Calculated defect formation energy and density of states near the Fermi level of point defects in crystals that contain palladium

Calculations with r2SCAN+D3(BJ) in VASP were carried out for 6 point defects in crystals that contain palladium, and the resulting defect formation energy and density of states near the Fermi level are collected below.

```
crystal	crystal structure	defect	defect formation energy (eV)	DOS within 0.4 eV of the Fermi level (states/eV per atom)
PdPt5Se12	C2/m	Pt interstitial, cell of 37 atoms	1.580	0.31
Ta2PdSe3S3	Cm	Ta vacancy (next to 3 S and 4 Se), cell of 26 atoms	6.242	0.19
Nb2PdS3O3	Cm	O vacancy (site 2 of 3), cell of 26 atoms	3.108	0.14
TaNbPdS6	Cm	S vacancy (site 1 of 6), cell of 26 atoms	2.809	0.25
PdBi2	I4/mmm	Bi-on-Pd antisite, cell of 27 atoms	2.619	0.41
PdF5	C2/c	F vacancy (site 3 of 3), cell of 35 atoms	-0.164	0.81
```

The density of states near the Fermi level and the defect formation energy tend to move in opposite directions, a higher density of states near the Fermi level usually being accompanied by a lower defect formation energy. An exception is seen for the Ta vacancy in Ta2PdSe3S3 and the O vacancy in Nb2PdS3O3: the Ta vacancy in Ta2PdSe3S3 has the higher density of states near the Fermi level of the two (0.19 states/eV per atom against 0.14 states/eV per atom), yet its defect formation energy is higher (6.242 eV against 3.108 eV).

If the table is divided, the 3 crystals that contain sulfur give a mean density of states near the Fermi level of 0.19 states/eV per atom, and the others give 0.51 states/eV per atom. Of the crystals listed, the F vacancy in PdF5 has the highest density of states near the Fermi level, at 0.81 states/eV per atom, and the O vacancy in Nb2PdS3O3 the lowest, at 0.14 states/eV per atom.

The defects considered are neutral, and the energies refer to atoms exchanged with the pure elements.